For each of 10 crystals of space group Cmmm that contain oxygen, the formation energy and volume per atom were calculated with SevenNet-l3i5, using SevenNet, and are entered in the table.

| crystal | formation energy (eV/atom) | volume per atom (Å³) |
|---|---|---|
| Ir3RuO8 | -0.8438 | 11.0 |
| Zr2HfSiO8 | -3.0835 | 11.7 |
| HfTeO4 | -2.1291 | 13.7 |
| LuNbO4 | -3.0204 | 13.1 |
| HfSiO4 | -2.9200 | 10.3 |
| GaHgO2 | -1.1407 | 18.5 |
| Zr2HfTiO8 | -3.2645 | 12.5 |
| ZrGe3O8 | -1.5372 | 10.2 |
| Ta2O5 | -2.8414 | 14.2 |
| NbAlO4 | -2.6755 | 10.7 |

The largest volume per atom in the table is that of GaHgO2 (18.5 Å³), the smallest that of ZrGe3O8 (10.2 Å³). Between the formation energy and the volume per atom there is no clear connection in this set.